Crystals of space group P3_121 and their calculated minimum direct gap, volume per atom and density

Calculations with r2SCAN+rVV10 in VASP supply the minimum direct gap, volume per atom and density of 7 crystals of space group P3_121, and these values make up the table below.

\begin{tabular}{lrrr}
\hline
crystal & minimum direct gap (eV) & volume per atom (Å³) & density (g/cm³) \\
\hline
B2O3 & 7.65 & 8.8 & 2.613 \\
B2S3 & 2.50 & 17.7 & 2.209 \\
B2Se3 & 1.98 & 21.4 & 4.020 \\
S & 2.55 & 24.7 & 2.156 \\
CdTe & 0.76 & 30.9 & 6.439 \\
HgTe & 0.87 & 31.2 & 8.746 \\
Te & 0.31 & 34.4 & 6.160 \\
\hline
\end{tabular}

The density ranges from 2.156 g/cm³ for S to 8.746 g/cm³ for HgTe. A higher density is generally accompanied by a smaller minimum direct gap in this table. One exception is HgTe. Its density of 8.746 g/cm³ exceeds the 6.160 g/cm³ of Te, while its minimum direct gap, at 0.87 eV, is larger than that of Te, at 0.31 eV. The mean density is 7.115 g/cm³ among the 3 crystals that contain tellurium and 2.749 g/cm³ among the rest.